## Computed band gap and effective hole mass for a set of crystals of three elements

The table lists the band gap and effective hole mass of 9 crystals of three elements, calculated with LDA in FLEUR. Structures had been relaxed with HSE06 before these calculations. Mean atomic mass comes from the formula alone, not from the calculations.

| crystal | mean atomic mass (u) | band gap (eV) | hole mass (mₑ) |
|---|---|---|---|
| MgPb2S3 (P-3m1) | 89.1 | 0.38 | 0.23 |
| Ba3SnO4 (Amm2) | 74.3 | 1.54 | 0.68 |
| LaBiO4 (C2/c) | 68.6 | 1.12 | 2.35 |
| Ba2MgS3 (P-3m1) | 65.9 | 1.86 | 0.50 |
| CaHfN2 (P4/nmm) | 61.6 | 1.66 | 0.60 |
| MgWN2 (P6_3/mmc) | 59.0 | 1.03 | 0.36 |
| Sr2MgS3 (P-3m1) | 49.3 | 2.29 | 0.48 |
| MgZnS2 (P3m1) | 38.5 | 2.19 | 0.47 |
| CaSiO3 (cubic perovskite) | 23.2 | 3.90 | 0.86 |

On the whole, as mean atomic mass rises, band gap falls, with some departures. The tendency fails for Ba3SnO4 and MgWN2. Although Ba3SnO4 has the higher mean atomic mass (74.3 u against 59.0 u), its band gap is larger (1.54 eV against 1.03 eV).